# Calculated band gap and effective hole mass for crystals of space group Cm that contain sulfur

This section reports calculated band gap and effective hole mass for 10 crystals of space group Cm that contain sulfur. All values come from PBE calculations carried out in VASP 6.6.1.

```
crystal        band gap (eV)  hole mass (mₑ)
Na4SiGeS6              2.331           1.586
CuAg2TeS3I             0.729           0.818
Mg7HgSe2S6             1.855           0.716
MgCdSeS                1.664           0.519
CaSiGe2S5              0.546           0.459
In4TeSe2S              0.381           0.348
Zn2Cd3Se3S2            0.846           0.233
Cd7HgSe2S6             0.617           0.229
Zn2Cd2HgSe3S2          0.420           0.152
Zn2Cd2HgSe4S           0.328           0.113
```

At 2.331 eV, the band gap of Na4SiGeS6 exceeds that of every other entry, and at 0.328 eV, the band gap of Zn2Cd2HgSe4S is below all the rest. The band gap and the effective hole mass broadly rise together: entries whose band gap is larger mostly have an effective hole mass that is larger too. An exception is MgCdSeS compared with CuAg2TeS3I: although the band gap of MgCdSeS is larger (1.664 eV against 0.729 eV), its effective hole mass is smaller (0.519 mₑ against 0.818 mₑ). A mean band gap of 0.531 eV is found for the 3 crystals that contain zinc, and one of 1.160 eV for those that do not.

These results do not establish that all the crystals listed can be made, and some of them exist only on paper.